**Densities of states near the Fermi level of crystals of four elements**

The table lists densities of states near the Fermi level for 18 crystals of four elements, calculated with r2SCAN in VASP 6.6.1. Structural relaxation was done beforehand, with PBEsol. The mean atomic mass needs no calculation, since the formula already fixes it. Keep in mind that these calculations say nothing about whether every crystal here can actually be made. Some exist only on paper.

| crystal | structure | DOS within 0.2 eV of the Fermi level (states/eV per atom) | mean atomic mass (u) |
|---|---|---|---|
| Ga2Cd4AgIr | R3m | 0.376 | 111.15 |
| GaAuSO | P3m1 | 0.449 | 78.69 |
| Ca2NbSnO6 | P4/mmm | 0.340 | 38.78 |
| CoPd3Si3Ge | Pm | 0.270 | 66.88 |
| Zr2TaVSi4 | Pmmm | 0.425 | 65.83 |
| Ta4Co4NiRu | P4/mmm | 0.589 | 111.93 |
| Ga2Sb2As3P | R3m | 0.267 | 79.84 |
| RuMoCN | P-6m2 | 0.676 | 55.76 |
| HfTi2NbN4 | P2/m | 0.405 | 52.89 |
| Zn3GaNi3As | Amm2 | 0.414 | 64.61 |
| TaGeSnC | P3m1 | 0.604 | 96.08 |
| Ta2CrWP4 | P3m1 | 0.484 | 90.20 |
| ZrHf3Si2Ge2 | Pmm2 | 0.371 | 103.52 |
| Ti3NbSi3Ge | Pm | 0.526 | 49.17 |
| NiPtSiGe | Pmn2_1 | 0.283 | 88.62 |
| Ti4In2CN | P-3m1 | 0.387 | 55.89 |
| InAgB2C2 | P-3m1 | 0.172 | 44.72 |
| HfTi2MoN4 | P4/mmm | 0.472 | 53.28 |

The highest density of states near the Fermi level in the table belongs to RuMoCN, at 0.676 states/eV per atom. At the other end is InAgB2C2, with 0.172 states/eV per atom. In this table, the density of states near the Fermi level and the mean atomic mass are not related in any clear way.